Crystals with the zinc-blende structure, calculated density of states near the Fermi level and Fermi velocity

The table lists density of states near the Fermi level and Fermi velocity for 12 crystals with the zinc-blende structure, calculated with PBEsol in FLEUR. Structures had been relaxed with r2SCAN before these calculations. The mean atomic mass is not a calculated result. It follows from the formula.

| crystal | mean atomic mass (u) | DOS within 0.2 eV of the Fermi level (states/eV per atom) | mean Fermi velocity (×10⁵ m/s) |
|---|---|---|---|
| CuO | 39.8 | 1.2 | 2.81 |
| NaSb | 72.4 | 1.9 | 3.06 |
| SnSb | 120.2 | 1.0 | 4.52 |
| ZnN | 39.7 | 0.8 | 4.63 |
| NiN | 36.4 | 0.9 | 4.90 |
| CuS | 47.8 | 0.8 | 4.98 |
| CoN | 36.5 | 0.7 | 4.98 |
| CuSe | 71.3 | 0.8 | 5.34 |
| CuTe | 95.6 | 0.7 | 6.22 |
| TaC | 96.5 | 0.4 | 6.86 |
| PtSb | 158.4 | 0.7 | 7.98 |
| PdGe | 89.5 | 0.5 | 9.13 |

- The highest density of states near the Fermi level belongs to NaSb (1.9 states/eV per atom), the lowest to TaC (0.4 states/eV per atom).
- Where the density of states near the Fermi level is higher, the Fermi velocity is usually lower.
- The trend fails for CuSe against CoN. Density of states near the Fermi level: 0.8 states/eV per atom and 0.7 states/eV per atom. Fermi velocity: 5.34 ×10⁵ m/s and 4.98 ×10⁵ m/s. So CuSe has the higher density of states near the Fermi level, yet its Fermi velocity is higher.
- Mean density of states near the Fermi level: 1.2 states/eV per atom for the 3 crystals that contain antimony, 0.8 states/eV per atom for the rest.